Each of the 12 point defects in crystals that contain magnesium below is given with its defect formation energy, maximum shift of a host atom and outward shift of the neighbours. These were calculated with PET-OMat-S+D3(BJ) in UPET 0.3.1.

```
crystal	crystal structure	defect	defect formation energy (eV)	max. shift of a host atom (Å)	mean outward shift of neighbours (Å)
MgScGaO4	R3m	Sc vacancy, cell of 27 atoms	13.6	0.4	0.247
Mg3Zn2O5	R-3m	Mg vacancy (site 2 of 2), cell of 39 atoms	7.7	0.1	0.119
MgGeN2	P3m1	Mg vacancy, cell of 35 atoms	6.4	0.1	0.011
MgCdSe2	P3m1	Mg vacancy, cell of 35 atoms	4.5	0.4	-0.211
MgZn5S6	Cm	S vacancy (site 1 of 6), cell of 35 atoms	3.9	0.5	-0.265
Mg2Cd3Te3Se2	Cm	Mg vacancy (next to 3 Se and 1 Te), cell of 29 atoms	3.9	0.4	-0.203
MgZn2Te3	Imm2	Mg vacancy, cell of 29 atoms	3.1	0.4	-0.302
Li2MgPb	P6_3/mmc	Li-on-Pb antisite, cell of 24 atoms	1.7	0.1	0.004
MgZnGe2Sb4	I-4	Ge vacancy (site 2 of 2), cell of 31 atoms	1.1	0.6	-0.605
MgCdTe2	P-4m2	Cd-on-Mg antisite, cell of 32 atoms	0.9	0.0	0.047
MgZnHg3Te5	Imm2	Zn-on-Hg antisite (site 3 of 3), cell of 30 atoms	-0.6	0.2	-0.166
MgAg2GeTe4	I-42m	Mg-on-Ge antisite, cell of 32 atoms	-0.8	0.3	0.100
```

The defect formation energy and the outward shift of the neighbours show no clear relation here. Of these crystals, the Sc vacancy in MgScGaO4 has the highest defect formation energy, at 13.6 eV. The Mg-on-Ge antisite in MgAg2GeTe4 has the lowest defect formation energy, at -0.8 eV.